## Elastic constant C11, Young's modulus and effective electron mass of crystals that contain selenium

We consider 6 crystals that contain selenium. Their elastic constant C11, Young's modulus and effective electron mass were calculated at the HSE06 level with VASP 6.6.1 and are listed in the table.

```
crystal             C11 (GPa)  Young's modulus (GPa)  electron mass (mₑ)
Ag2Se (Pn-3m)            36.9                   3.44                0.27
Au2Se (Pn-3m)            63.7                  13.99                0.31
MgSe (zinc blende)       62.9                  47.30                0.20
Mg2AlAgSe4 (I-42m)       69.6                  49.35                0.19
GaAgSe2 (I-42d)          74.5                  52.53                0.12
Ga2SiSe (I-42d)          94.0                  94.33                0.19
```

Among these crystals, Au2Se has the largest effective electron mass, 0.31 mₑ, and GaAgSe2 the smallest, 0.12 mₑ. A higher Young's modulus is mostly accompanied by a smaller effective electron mass in this set, though not in every case. Au2Se runs against this trend. Its Young's modulus is higher than that of Ag2Se (13.99 GPa against 3.44 GPa), yet its effective electron mass is larger (0.31 mₑ against 0.27 mₑ).